For 8 crystals that contain germanium, the minimum direct gaps were calculated with HSE06 in VASP. The values are given below. The crystal structures had been relaxed beforehand with PBEsol. Unlike the other columns, the mean atomic mass is fixed by the formula.

```json
[
  {"crystal": "Ru2Ge3", "structure": "P-4c2", "mean atomic mass (u)": 84.01, "minimum direct gap (eV)": 0.779},
  {"crystal": "HfSiGeSnO8", "structure": "P2", "mean atomic mass (u)": 43.83, "minimum direct gap (eV)": 4.194},
  {"crystal": "TiGeO4", "structure": "P-42_1m", "mean atomic mass (u)": 30.75, "minimum direct gap (eV)": 3.254},
  {"crystal": "Si3Ge", "structure": "P-6m2", "mean atomic mass (u)": 39.22, "minimum direct gap (eV)": 1.407},
  {"crystal": "GeSnTe2", "structure": "R-3m", "mean atomic mass (u)": 111.63, "minimum direct gap (eV)": 0.368},
  {"crystal": "BaAlGeH", "structure": "P3m1", "mean atomic mass (u)": 59.49, "minimum direct gap (eV)": 1.732},
  {"crystal": "Ge2SiN4", "structure": "Imma", "mean atomic mass (u)": 32.77, "minimum direct gap (eV)": 3.677},
  {"crystal": "ZrTiGe2O6", "structure": "Fm-3m", "mean atomic mass (u)": 38.03, "minimum direct gap (eV)": 2.867}
]
```

HfSiGeSnO8 has the largest minimum direct gap (4.194 eV) and GeSnTe2 the smallest minimum direct gap (0.368 eV). A tendency is seen for the minimum direct gap to be smaller in crystals whose mean atomic mass is higher. Against the tendency, the minimum direct gap of HfSiGeSnO8 is larger than that of TiGeO4 (4.194 eV against 3.254 eV), although HfSiGeSnO8 has the higher mean atomic mass (43.83 u against 30.75 u). A mean minimum direct gap of 3.438 eV is found for the 3 crystals that contain oxygen, against 1.593 eV for the rest.